Table of c-axis product of resistivity and mean free path, basal-plane phonon-limited resistivity at 300 K and density for crystals of space group I4/mmm

The table below gives c-axis product of resistivity and mean free path, basal-plane phonon-limited resistivity at 300 K and density for 8 crystals of space group I4/mmm, all calculated with PBEsol using the unnamed code.

```
crystal   c-axis product of resistivity and mean free path (×10⁻¹⁶ Ω m²)  basal-plane phonon-limited resistivity at 300 K (μΩ cm)  density (g/cm³)
Al3Os2                                                              37.2                                                    10.68             11.3
Zr3C2N                                                              13.9                                                    14.96              6.9
Hf3C2N                                                              13.9                                                    12.18             13.3
Ag3Sn                                                               12.4                                                     8.32             10.1
Ti3C2N                                                              11.5                                                    14.38              5.2
LaIr2Si2                                                            11.1                                                    34.00             11.2
LaRh2Ge2                                                            10.1                                                    39.30              8.9
CuPt3                                                                9.5                                                    18.21             18.9
```

Sorting by c-axis product of resistivity and mean free path puts the crystals roughly, but not exactly, in order of falling basal-plane phonon-limited resistivity at 300 K. Zr3C2N does not fit the trend. Compared with Ag3Sn, its c-axis product of resistivity and mean free path is larger (13.9 ×10⁻¹⁶ Ω m² against 12.4 ×10⁻¹⁶ Ω m²), while its basal-plane phonon-limited resistivity at 300 K is higher (14.96 μΩ cm against 8.32 μΩ cm).